**Crystals that contain nickel: longitudinal speed of sound, shear modulus and density**

Calculated data: longitudinal speed of sound, shear modulus and density of 14 crystals that contain nickel. Method: HSE06. Program: unnamed code.

| crystal | longitudinal speed of sound (km/s) | shear modulus (GPa) | density (g/cm³) |
|---|---|---|---|
| NiB (Cmcm) | 7.8 | 123.2 | 7.37 |
| Al3Ni2Ru (P4/mmm) | 7.0 | 110.1 | 6.74 |
| Al4CoNi2Cu (Pmmm) | 6.7 | 81.6 | 6.05 |
| NbNi2Rh (P4/mmm) | 6.3 | 121.2 | 10.20 |
| Al3Ni4Ge (Im-3m) | 6.3 | 73.5 | 6.83 |
| ZrTiNi2Ge2 (P-4m2) | 6.3 | 91.8 | 7.09 |
| NiSi (Pnma) | 6.2 | 53.2 | 6.10 |
| NiIrSi2 (Pmc2_1) | 5.9 | 101.0 | 9.82 |
| Al2NiAg (Heusler) | 5.4 | 44.0 | 6.57 |
| NiGe2 (fluorite) | 4.8 | 36.0 | 7.39 |
| GaNi4Ge3 (Im-3m) | 4.6 | 19.8 | 8.81 |
| InNi4Ge3 (Im-3m) | 4.3 | 18.2 | 8.94 |
| InNiSn (half-Heusler) | 4.3 | 44.6 | 8.31 |
| NiAu2Sn (P4/mmm) | 3.4 | 18.3 | 14.20 |

There is a tendency here. Crystals with a higher longitudinal speed of sound usually have a higher shear modulus. An example that breaks the trend is Al3Ni4Ge, whose longitudinal speed of sound of 6.3 km/s is higher than the 5.9 km/s of NiIrSi2, but whose shear modulus of 73.5 GPa is lower than the 101.0 GPa of NiIrSi2.

Al4CoNi2Cu and NbNi2Rh also break the trend. Al4CoNi2Cu has the higher longitudinal speed of sound (6.7 km/s against 6.3 km/s), but its shear modulus of 81.6 GPa is lower than the 121.2 GPa of NbNi2Rh. For longitudinal speed of sound, the top value is 7.8 km/s, for NiB. The bottom value is 3.4 km/s, for NiAu2Sn.